# Gap between filled and empty levels, maximum shift of a host atom and defect formation energy of point defects in crystals that contain cadmium

For 8 point defects in crystals that contain cadmium, the table reports the gap between filled and empty levels, maximum shift of a host atom and defect formation energy, computed at the r2SCAN level in the unnamed plane-wave code.

| crystal | crystal structure | defect | gap between filled and empty levels (eV) | max. shift of a host atom (Å) | defect formation energy (eV) |
|---|---|---|---|---|---|
| BeCdSn2As4 | I-42m | Sn vacancy, cell of 31 atoms | 0.000 | 0.21 | 3.975 |
| Zn2CdSe3 | P6_3mc | Zn vacancy (site 2 of 2), cell of 47 atoms | 0.000 | 0.17 | 3.653 |
| ZnCd3HgSe5 | Cm | Zn vacancy, cell of 39 atoms | 0.000 | 0.37 | 3.584 |
| Zn5CdTeSe5 | Cm | Te-on-Zn antisite (site 2 of 5), cell of 36 atoms | 0.722 | 0.57 | 3.567 |
| Cd6TeSe2S3 | Cm | Se vacancy (site 1 of 2), cell of 35 atoms | 1.396 | 0.69 | 2.677 |
| ZnCdTe2 | R3m | Te interstitial, cell of 29 atoms | 1.212 | 1.36 | 1.738 |
| ZnCd2Se2S | I-4m2 | S interstitial, cell of 31 atoms | 1.172 | 1.18 | 1.344 |
| ZnCd5Se3S3 | P3m1 | Li interstitial, cell of 49 atoms | 0.000 | 0.14 | -0.177 |

For the 3 crystals that contain tellurium, the gap between filled and empty levels averages 1.110 eV. The other crystals average 0.234 eV. As a tendency, the maximum shift of a host atom is larger for crystals whose gap between filled and empty levels is larger. The tendency does not hold for the Se vacancy in Cd6TeSe2S3 and the Te interstitial in ZnCdTe2. Although the gap between filled and empty levels of the Se vacancy in Cd6TeSe2S3 is larger (1.396 eV compared with 1.212 eV), its maximum shift of a host atom, 0.69 Å, is smaller than that of the Te interstitial in ZnCdTe2, 1.36 Å. The defects are neutral, and their energies are for atoms exchanged with the pure elements.